A survey of elastic constant C44, lattice parameter a and elastic constant C11 in crystals of space group P2_13 that contain palladium

The following table gathers calculated values of the elastic constant C44, lattice parameter a and elastic constant C11 for 7 crystals of space group P2_13 that contain palladium. All of them come from PET-OMAD-S calculations carried out in UPET 0.3.1.

| crystal | C44 (GPa) | a (Å) | C11 (GPa) |
|---|---|---|---|
| AlPd | 62.3 | 4.8481 | 247.63 |
| GaPd | 47.9 | 4.8781 | 215.29 |
| PdSi | 37.6 | 4.8104 | 212.23 |
| PdAsS | 37.4 | 5.9311 | 175.73 |
| PdAsSe | 31.6 | 6.0830 | 161.21 |
| PdSbS | 33.0 | 6.1635 | 157.47 |
| PdBiSe | 27.5 | 6.4195 | 136.18 |

- There is a general tendency for the elastic constant C44 to be higher where the elastic constant C11 is higher.
- One exception is PdAsSe: its elastic constant C11 of 161.21 GPa is higher than that of PdSbS (157.47 GPa), but its elastic constant C44, 31.6 GPa, is lower than the 33.0 GPa of PdSbS.
- In this set, no crystal exceeds AlPd in elastic constant C11 (247.63 GPa), and none falls below PdBiSe (136.18 GPa).